## Results for point defects in crystals that contain aluminium: calculated density of states near the Fermi level and defect formation energy

This table reports calculated density of states near the Fermi level and defect formation energy for 11 point defects in crystals that contain aluminium. All values come from PBEsol calculations performed in VASP.

```
crystal,crystal structure,defect,DOS within 0.4 eV of the Fermi level (states/eV per atom),defect formation energy (eV)
MgAl3B8,Pmmm,"C interstitial, cell of 49 atoms",0.11,3.36
TiNb2AlC2,P3m1,"Al-on-Ti antisite (6-fold site), cell of 48 atoms",0.35,3.21
Zr4Al2CO,P-3m1,"Al vacancy, cell of 31 atoms",0.52,2.84
Ti2AlGa,Cmmm,"Al vacancy, +0.75% biaxial strain in the (100) plane, cell of 31 atoms",0.86,2.65
Ta2NbAl12W,Pmmm,"Al vacancy (site 2 of 6), cell of 31 atoms",0.25,1.61
Al3Pd2,P-3m1,"Al vacancy (11-fold site), cell of 29 atoms",0.30,1.31
NbAlCuRu,Pmmm,"Cu vacancy, cell of 31 atoms",0.57,0.93
Al5Cu,Cmmm,"Al vacancy (site 3 of 3), cell of 35 atoms",0.40,0.81
Al7Cu,P2/m,"Al vacancy (site 4 of 5), cell of 31 atoms",0.38,0.68
Al2Cu,Cmcm,"Al vacancy (next to 8 Al and 4 Cu), cell of 35 atoms",0.34,0.53
Al3InAsN3,P3m1,"As-on-Al antisite (next to 1 N), +3% biaxial strain in the (0001) plane, cell of 32 atoms",0.08,0.46
```

No consistent tendency in the defect formation energy can be read from the density of states near the Fermi level for this set of crystals. All defects are taken as neutral. Their energies are given for atoms exchanged with the pure elements.